Here we give the maximum atomic spin moment and density of states near the Fermi level for 6 point defects in crystals that contain chromium. These are calculated values, obtained with AM05 in SIESTA. The crystal structures used here had been relaxed beforehand with PBEsol.

```
crystal     crystal structure                                                      defect  max. spin moment of an atom (μB)  DOS within 0.4 eV of the Fermi level (states/eV per atom)
TaCr3Ag2S8               R-3m  Ag-on-S antisite (next to 1 Ag and 3 Cr), cell of 28 atoms                              2.82                                                       0.29
CrSb2                  I4/mcm                         Sb-on-Cr antisite, cell of 24 atoms                              2.36                                                       0.67
Cr3Se4                    P-1                  Se vacancy (4-fold site), cell of 27 atoms                              3.42                                                       0.46
Cr3Pt                   Pm-3n                         Cr-on-Pt antisite, cell of 32 atoms                              0.00                                                       1.27
CrAl2FeCo4               R-3m                                                      25% Cd                              2.66                                                       0.82
Mg6ZnCrO8              P4/mmm                  Mg vacancy (site 2 of 3), cell of 31 atoms                              2.73                                                       0.07
```

Crystals with a larger maximum atomic spin moment tend to have a lower density of states near the Fermi level, though not without exceptions. The trend has exceptions. The Se vacancy in Cr3Se4 has a larger maximum atomic spin moment than the Mg vacancy in Mg6ZnCrO8 (3.42 μB against 2.73 μB), yet its density of states near the Fermi level, 0.46 states/eV per atom, is higher than that of the Mg vacancy in Mg6ZnCrO8, 0.07 states/eV per atom. The density of states near the Fermi level ranges from 0.07 states/eV per atom for the Mg vacancy in Mg6ZnCrO8 to 1.27 states/eV per atom for the Cr-on-Pt antisite in Cr3Pt.